Table of net spin moment per atom and work function for films that contain chromium

This table holds the net spin moment per atom and work function of 9 films that contain chromium. The numbers come from r2SCAN calculations run in VASP 6.6.1. Before these calculations, the structures were relaxed with a different method, PBE.

| crystal | crystal structure | film | net moment per atom (μB) | work function (eV) |
|---|---|---|---|---|
| CrAgS2(11-20) | R3m | 5.3 Å | 0.8 | 5.4 |
| CrAu4(110) | I4/m | 4.6 Å | 0.8 | 5.1 |
| LiCrSeS(11-20) | R3m | 3.6 Å | 0.8 | 5.0 |
| Cr2AsP(010) | – | 7 Å, P at the surface | 1.5 | 4.8 |
| CrAs(010) | Pnma | 5.4 Å | 1.5 | 4.7 |
| Mn3Cr2Al5Ge5(100) | – | 10 Å, Cr at the surface | 0.9 | 4.6 |
| CrSb(11-20) | NiAs type | 6.0 Å | 1.6 | 4.6 |
| TiCrN2(110) | P4/mmm | 6.3 Å | 0.8 | 3.3 |
| ZrTiCrN3(010) | Imm2 | 4.4 Å | 0.5 | 3.1 |

Knowing the net spin moment per atom of a crystal in this table does not help you guess its work function. The work function spans from 3.1 eV for ZrTiCrN3(010) to 5.4 eV for CrAgS2(11-20).